### Crystals of space group Pmmm that contain oxygen: effective electron mass and lattice parameter b

This table gives the effective electron mass and lattice parameter b of 7 crystals of space group Pmmm that contain oxygen as calculated with PBEsol in the unnamed plane-wave code.

| crystal | electron mass (mₑ) | b (Å) |
|---|---|---|
| BaSrZrTiO6 | 0.59 | 5.702 |
| Ti2GeSnO8 | 0.52 | 6.526 |
| BaSrHfTiO6 | 0.61 | 5.687 |
| SrHfTiPbO6 | 0.71 | 5.639 |
| BaSrZrPbO6 | 0.31 | 5.910 |
| BaSrHfSnO6 | 0.35 | 5.793 |
| BaSrZrHfO6 | 0.48 | 5.860 |

- In most pairs of crystals, the one with the larger lattice parameter b has the smaller effective electron mass.
- The tendency does not hold for Ti2GeSnO8 compared with BaSrHfSnO6. With 6.526 Å its lattice parameter b is larger than the 5.793 Å of BaSrHfSnO6, while its effective electron mass of 0.52 mₑ is larger than 0.35 mₑ.
- No crystal here exceeds SrHfTiPbO6 in effective electron mass, which reaches 0.71 mₑ, and none falls below BaSrZrPbO6, which comes to 0.31 mₑ.